Tin-doped crystals and their calculated maximum gap near the Fermi level and distance to the site's neighbours

For 9 tin-doped crystals, the maximum gap near the Fermi level and distance to the site's neighbours were obtained from PBEsol calculations carried out in VASP, and the results are compiled below.

| crystal | crystal structure | defect | max. gap near the Fermi level (eV) | mean distance to neighbours (Å) |
|---|---|---|---|---|
| Bi2Sb2Te5Se | – | Sn-doped, sheet, cell of 20 atoms | 0.461 | 3.0361 |
| GaIn2P3 | P3m1 | Sn-doped, cell of 24 atoms | 0.515 | 2.5383 |
| Al2SbAs | C222 | Sn-doped, cell of 24 atoms | 0.531 | 2.7626 |
| LiZnSb | half-Heusler | Sn-doped, cell of 24 atoms | 0.536 | 2.6856 |
| BAs | zinc blende | Sn-doped, cell of 54 atoms | 0.945 | 2.4307 |
| Ta2O5 | Cmmm | Sn-doped, cell of 28 atoms | 2.333 | 2.0543 |
| AlPO4 | I-4 | Sn-doped, cell of 30 atoms | 3.041 | 2.0939 |
| HfSiO4 | I4_1/amd | Sn-doped, cell of 36 atoms | 3.282 | 2.1934 |
| Ba2ZrHfO6 | P4/mmm | Sn-doped, cell of 40 atoms | 3.331 | 2.0798 |

The largest distance to the site's neighbours is found for Sn-doped Bi2Sb2Te5Se (3.0361 Å), the smallest for Sn-doped Ta2O5 (2.0543 Å). Crystals with a larger maximum gap near the Fermi level tend to show a smaller distance to the site's neighbours.

This tendency is not followed by Sn-doped HfSiO4 and Sn-doped Ta2O5. Although the maximum gap near the Fermi level of Sn-doped HfSiO4 is larger (3.282 eV against 2.333 eV), its distance to the site's neighbours of 2.1934 Å is larger than the 2.0543 Å of Sn-doped Ta2O5. Averaged over the 3 crystals that contain antimony, the distance to the site's neighbours amounts to 2.8281 Å. The average over the rest of the table is 2.2317 Å.